### Crystals of three elements: effective hole mass and minimum direct gap

Below are calculated effective hole mass and minimum direct gap for 18 crystals of three elements. The values come from GLLB-SC calculations run in GPAW. All calculations start from structures previously relaxed with r2SCAN.

\begin{tabular}{lrrr}
\hline
crystal & structure & hole mass (mₑ) & minimum direct gap (eV) \\
\hline
Ge2TeS & Cm & 0.4 & 0.94 \\
Pb2TeS & Pmm2 & 0.2 & 1.23 \\
TiRuO3 & R3c & 1.4 & 1.24 \\
TlBiS2 & R-3m & 0.3 & 1.27 \\
MgTiSe3 & R-3 & 0.4 & 1.29 \\
SrAs2C & R-3m & 0.3 & 1.54 \\
BaSbH & R3m & 0.3 & 1.81 \\
Tl3BiSe3 & R3m & 0.5 & 1.98 \\
Ga2TeSe2 & P1 & 0.4 & 2.09 \\
SrAsH & R3m & 0.3 & 2.77 \\
PbTiO3 & cubic perovskite & 0.5 & 3.06 \\
Hf3Ge3N8 & C2 & 1.0 & 3.53 \\
Rb3BrO & Pm-3m & 1.6 & 3.57 \\
SrCa2P2 & P-3m1 & 0.8 & 3.77 \\
Ga4GeO8 & C2/m & 3.7 & 4.61 \\
CsCu2Cl3 & Cmcm & 3.0 & 4.63 \\
ScTaO4 & I-4m2 & 2.2 & 5.46 \\
KBrO3 & R3m & 1.2 & 5.77 \\
\hline
\end{tabular}

Of all entries, the effective hole mass is largest for Ga4GeO8, at 3.7 mₑ, and smallest for Pb2TeS, at 0.2 mₑ. A larger effective hole mass mostly goes with a larger minimum direct gap. The trend does not hold for TiRuO3 compared with SrAsH. With an effective hole mass of 1.4 mₑ against 0.3 mₑ, TiRuO3 still has the smaller minimum direct gap, 1.24 eV against 2.77 eV. Of the entries, 6 contain oxygen. Their mean effective hole mass is 1.8 mₑ, compared with 0.7 mₑ for the remainder.